# Crystals of space group C2: mean nearest-neighbour distance, formation energy and density

Calculated mean nearest-neighbour distance, formation energy and density of 11 crystals of space group C2. Method MACE-MPA-0, program MACE 0.3.16.

| crystal | mean nearest-neighbour distance (Å) | formation energy (eV/atom) | density (g/cm³) |
|---|---|---|---|
| FeNi2Pd2Pt | 2.6483 | -0.05 | 11.733 |
| Cu4AuSn | 2.6708 | 0.00 | 10.736 |
| Zn2HgO3 | 2.0526 | -1.12 | 7.389 |
| Ba3CaPd2O6 | 2.2308 | -2.07 | 6.160 |
| Ti2Si3Ge | 2.5756 | -0.50 | 4.813 |
| AlAgAs2P2 | 2.4019 | -0.03 | 4.440 |
| MgCdSi4Sn2O12 | 1.7603 | -2.44 | 4.430 |
| Zn3SiGe2P6 | 2.3361 | -0.24 | 3.790 |
| Li4AlGa3O8 | 1.8627 | -2.33 | 3.528 |
| Si4GeSn2CO16 | 1.6177 | -2.17 | 3.193 |
| Li4Al3GaO8 | 1.8331 | -2.69 | 2.857 |

On the whole, the larger the mean nearest-neighbour distance, the higher the formation energy. An exception is Li4Al3GaO8: its mean nearest-neighbour distance is larger than that of Si4GeSn2CO16 (1.8331 Å against 1.6177 Å), yet its formation energy is lower (-2.69 eV/atom against -2.17 eV/atom). The largest mean nearest-neighbour distance belongs to Cu4AuSn at 2.6708 Å, the smallest mean nearest-neighbour distance to Si4GeSn2CO16 at 1.6177 Å.